The table lists the elastic constant C11 and elastic constant C13 of 9 crystals that contain tin, calculated with PBEsol in CP2K 2026.2.

```
crystal    structure  C11 (GPa)  C13 (GPa)
Ti3SnS8          P-4       27.7      16.59
SrAlSn         P-6m2       89.1      14.39
SnPbSeS          R3m       95.6      41.95
GeSnS2        P4/mmm      109.9      13.86
SiSn        P6_3/mmc      110.0      24.92
Si3Sn          P-4m2      139.4      47.04
CaSnO3           R-3      226.8      69.49
CdSnO3           R-3      241.9      84.45
Ba2TaSnO6     P4/mmm      276.6      56.07
```

Among these crystals, the elastic constant C11 is highest for Ba2TaSnO6 and lowest for Ti3SnS8, at 276.6 GPa and 27.7 GPa respectively. Crystals with a higher elastic constant C11 tend to have a higher elastic constant C13 as well. GeSnS2 and Ti3SnS8 go against this tendency. The elastic constant C11 of GeSnS2 is higher (109.9 GPa against 27.7 GPa), while its elastic constant C13 is lower: 13.86 GPa against 16.59 GPa. A mean elastic constant C11 of 248.4 GPa is found for the 3 crystals that contain oxygen, against 95.3 GPa for all other entries.